For 8 point defects in crystals that contain antimony, we calculated the maximum shift of a host atom and outward shift of the neighbours with PBE, using VASP. The results are collected in the table below.

| crystal | crystal structure | defect | max. shift of a host atom (Å) | mean outward shift of neighbours (Å) |
|---|---|---|---|---|
| Al4GaSbAs4 | R3m | As vacancy (site 4 of 4), cell of 29 atoms | 1.11 | -0.42 |
| Ga2In2SbAs3 | R3m | In vacancy (site 1 of 2), cell of 31 atoms | 0.32 | -0.30 |
| Ga4Sb3P | P-43m | Ga vacancy, cell of 31 atoms | 0.35 | -0.26 |
| In2SbAs | P3m1 | In vacancy (next to 3 As and 1 Sb), +1% biaxial strain in the (0001) plane, cell of 35 atoms | 0.47 | -0.26 |
| Ga4InSb5 | R3m | Ga-on-Sb antisite (site 5 of 5), cell of 30 atoms | 0.24 | -0.19 |
| AlGaSbAs | R3m | Ga-on-Sb antisite, cell of 28 atoms | 0.17 | -0.14 |
| AlIn2Sb3 | I-4m2 | Al-on-In antisite, cell of 30 atoms | 0.14 | -0.13 |
| Ag3Sb | Pmm2 | Ag vacancy (site 3 of 3), cell of 31 atoms | 0.16 | -0.02 |

The maximum shift of a host atom and the outward shift of the neighbours largely run against each other here: a larger maximum shift of a host atom usually comes with a smaller outward shift of the neighbours. The In vacancy in In2SbAs and the In vacancy in Ga2In2SbAs3 run against this pattern. The In vacancy in In2SbAs has the larger maximum shift of a host atom (0.47 Å vs. 0.32 Å), and still its outward shift of the neighbours, -0.26 Å, is larger than the -0.30 Å found for the In vacancy in Ga2In2SbAs3.

The As vacancy in Al4GaSbAs4 has the largest maximum shift of a host atom in the table, at 1.11 Å, and the Al-on-In antisite in AlIn2Sb3 has the smallest maximum shift of a host atom, at 0.14 Å. The mean maximum shift of a host atom is 0.52 Å among the 4 entries that contain arsenic and 0.22 Å among those that do not.